### Calculated band gap and transverse speed of sound of crystals of three elements

All band gap and transverse speed of sound values in the following table come from LDA calculations in Quantum ESPRESSO 7.5. The table covers 6 crystals of three elements.

| crystal | structure | band gap (eV) | transverse speed of sound (km/s) |
|---|---|---|---|
| Ti4C3N | Pm-3m | 0.000 | 6.42 |
| Mg3ZnO4 | Pm-3m | 2.462 | 5.10 |
| SrCaS2 | P4/mmm | 2.052 | 3.47 |
| Y4As3P | Pm-3m | 0.000 | 3.27 |
| Nb6IrSn | Pm-3 | 0.000 | 2.85 |
| Ba3PbSe4 | Pm-3m | 1.494 | 2.00 |

Among these crystals, knowing the transverse speed of sound tells me little about the band gap.